The following table reports calculated elastic constant C11, shear modulus and maximum zone-centre phonon frequency without LO shift for 12 crystals that contain carbon, obtained with PBE in GPAW 26.7.0.

```
crystal      structure  C11 (GPa)  shear modulus (GPa)  max. phonon at Γ, no LO shift (cm⁻¹)
MoC          rock salt        668               160.46                                   377
TaNbC2           P-6m2        482               118.68                                   673
Si2SnC3           P3m1        368               131.71                                   867
Si3PbC4           P3m1        357               128.47                                   888
Si5GeSnC5           R3        353               124.63                                   770
Nb2SiC          P4/mmm        344               110.91                                   485
TiSiC2          P6_3mc        335                76.90                                   783
SnC           wurtzite        255                87.85                                   619
Ga2CS              R3m        204                50.13                                   618
TiC        zinc blende        192                38.67                                   546
Ge3C              P3m1        134                47.16                                   598
Rb2PtC2          P-3m1         36                16.58                                  1784
```

Among the crystals considered, MoC has the highest elastic constant C11 (668 GPa), whereas Rb2PtC2 has the lowest elastic constant C11 (36 GPa). The elastic constant C11 and the shear modulus are positively correlated: where the elastic constant C11 is higher, the shear modulus is usually higher too. This trend is not without exceptions. TaNbC2 has a higher elastic constant C11 than Si3PbC4 (482 GPa against 357 GPa), yet its shear modulus is lower (118.68 GPa against 128.47 GPa).